# Transverse speed of sound, elastic constant C33 and bulk modulus of crystals that contain nickel

The table below lists the transverse speed of sound, elastic constant C33 and bulk modulus of 7 crystals that contain nickel, and every value in it was calculated with PBEsol in SIESTA 5.4.2.

```
crystal     structure  transverse speed of sound (km/s)  C33 (GPa)  bulk modulus (GPa)
AlNi             R-3m                             3.554     385.43               170.6
MgNi4S6           R-3                             2.800     184.72               123.5
SrNiF6           R-3m                             2.667     185.25                79.8
InNi2Cu        P4/mmm                             2.650     205.44               166.7
NiCu6Pt        P4/mmm                             2.390     235.96               198.3
Li4NiHg2Sn        R3m                             1.858     123.47                66.2
NiCu2PbS4         I-4                             1.638      83.48                78.0
```

If we sort the table by elastic constant C33, AlNi comes out on top with 385.43 GPa, and NiCu2PbS4 sits at the bottom with 83.48 GPa. As a rule of thumb for this table, a higher elastic constant C33 mostly comes with a higher bulk modulus, even if not every pair of crystals follows it. The comparison of AlNi with NiCu6Pt goes against the trend. Although AlNi has the higher elastic constant C33 of the two, 385.43 GPa rather than 235.96 GPa, its bulk modulus is lower: 170.6 GPa against 198.3 GPa.